Calculated change in volume per atom and distance to the site's neighbours of point defects in crystals that contain zinc

The table below lists the change in volume per atom and distance to the site's neighbours of 15 point defects in crystals that contain zinc, all calculated with PET-MAD-S 1.6 in UPET.

\begin{tabular}{lrrrr}
\hline
crystal & crystal structure & defect & change in volume (\%) & mean distance to neighbours (Å) \\
\hline
Zn4Te3S & P-43m & 25\% Cu & -3.4 & 2.5061 \\
ZnCd3SeS3 & Pmm2 & N-doped, cell of 32 atoms & -2.7 & 2.1056 \\
MgZn2CdO4 & Pmm2 & Ga-doped, −3\% biaxial strain in the (100) plane, cell of 32 atoms & -1.4 & 1.8640 \\
ZnSnAsP & Pmm2 & Cu-doped, cell of 32 atoms & -0.9 & 2.3340 \\
MgZnCd2Se4 & Amm2 & Al-doped, cell of 32 atoms & -0.7 & 2.4303 \\
Na6ZnSn2 & C2/m & 25\% Sb & -0.4 & 2.5756 \\
LiZn & Fd-3m & Ga-doped, cell of 32 atoms & 0.1 & 2.6565 \\
ZnSiAs2 & R3m & Ga-doped, cell of 28 atoms & 0.4 & 2.4348 \\
ZnTe & P6\_222 & 8.33\% Bi & 0.5 & 2.6769 \\
ZnIn2Se4 & I-4 & Ga-doped, +0.75\% biaxial strain in the (001) plane, cell of 35 atoms & 0.5 & 2.4404 \\
ZnCdTeSe & Cm & Ga-doped, cell of 24 atoms & 0.9 & 2.6150 \\
ZnCd2HgTe4 & I-4 & Bi-doped, cell of 32 atoms & 1.9 & 3.0389 \\
Cu2ZnSnS4 & I-42m & Cd-doped, cell of 40 atoms & 2.0 & 2.5174 \\
Zn2PN3 & Cmc2\_1 & 12.5\% Sb & 2.9 & 1.9607 \\
MgZnO2 & P3m1 & 16.7\% F & 5.1 & 2.1610 \\
\hline
\end{tabular}

In this table the change in volume per atom and the distance to the site's neighbours do not seem to be related in any clear way. The largest distance to the site's neighbours in the table belongs to Bi-doped ZnCd2HgTe4 (3.0389 Å), the smallest distance to the site's neighbours to Ga-doped MgZn2CdO4 (1.8640 Å). Crystals that contain tellurium (4 of them) have a mean distance to the site's neighbours of 2.7092 Å, compared with 2.3164 Å for the others.